### Data brief: formation energy, volume per atom and density of crystals of space group P3m1

This brief covers 9 crystals of space group P3m1. Their formation energy, volume per atom and density were calculated with PBEsol, run in GPAW. The mean atomic mass is fixed by the formula and does not depend on the calculations.

```
crystal	mean atomic mass (u)	formation energy (eV/atom)	volume per atom (Å³)	density (g/cm³)
AgIrRuMo	124.3	0.16	14.7	13.999
Ge5Sn	80.3	0.04	24.8	5.369
PtSi2SnC2	65.7	-0.04	13.5	8.070
InBiTe	150.5	-0.08	30.5	8.189
ZrSi5C6	25.3	-0.12	11.2	3.737
Li6Tl5Cd	98.0	-0.23	20.1	8.083
ZnBeCd4Te4Se2	99.4	-0.38	29.0	5.698
Cd3SeS2	80.1	-0.61	25.7	5.172
Al6SbN5	29.5	-1.10	12.9	3.798
```

The mean atomic mass and the volume per atom broadly move together: crystals with a higher mean atomic mass generally have a larger volume per atom. AgIrRuMo and Cd3SeS2 run against this: AgIrRuMo has the higher mean atomic mass (124.3 u against 80.1 u), yet its volume per atom is smaller, 14.7 Å³ against 25.7 Å³.

Li6Tl5Cd and ZnBeCd4Te4Se2 have nearly the same mean atomic mass (98.0 u and 99.4 u) but clearly different volume per atom: 20.1 Å³ against 29.0 Å³. The volume per atom of InBiTe is the largest in the table, at 30.5 Å³, and that of ZrSi5C6 the smallest, at 11.2 Å³. Of the entries, 3 contain cadmium. Their mean volume per atom is 24.9 Å³, compared with 17.9 Å³ for the others.